Calculated electronic permittivity, effective hole mass and minimum optical phonon frequency are given for 8 crystals that contain gallium, using PBEsol as implemented in VASP 6.6.1.

| crystal | structure | electronic relative permittivity | hole mass (mₑ) | min. optical phonon at Γ (cm⁻¹) |
|---|---|---|---|---|
| LiGaO2 | P4_12_12 | 3.2 | 1.681 | 84.2 |
| GaAsO3 | R3m | 4.2 | 1.567 | 183.0 |
| Al2GaB3N6 | P3m1 | 5.1 | 0.709 | 103.8 |
| AlGa2N3 | I-4m2 | 5.4 | 0.463 | 172.4 |
| Li3GaN2 | I4_1/amd | 5.8 | 0.901 | -121.7 |
| Ga2CdS4 | spinel | 7.9 | 0.674 | 67.9 |
| Al7GaP8 | Pm | 8.7 | 0.416 | 89.0 |
| Sc2AlGaN4 | R3m | 9.2 | 0.635 | 114.5 |

Among all entries, LiGaO2 has the largest effective hole mass at 1.681 mₑ, while Al7GaP8 has the smallest at 0.416 mₑ. The data show a tendency for effective hole mass to be smaller where electronic permittivity is higher. Compared with AlGa2N3, Ga2CdS4 has a higher electronic permittivity (7.9 versus 5.4) and yet a larger effective hole mass (0.674 mₑ versus 0.463 mₑ). Crystals that contain aluminium (4 in total) have a mean effective hole mass of 0.556 mₑ, against 1.206 mₑ for the others.

Where the table lists a negative phonon frequency, the frequency is imaginary. This result implies that the crystal is not stable in the structure considered.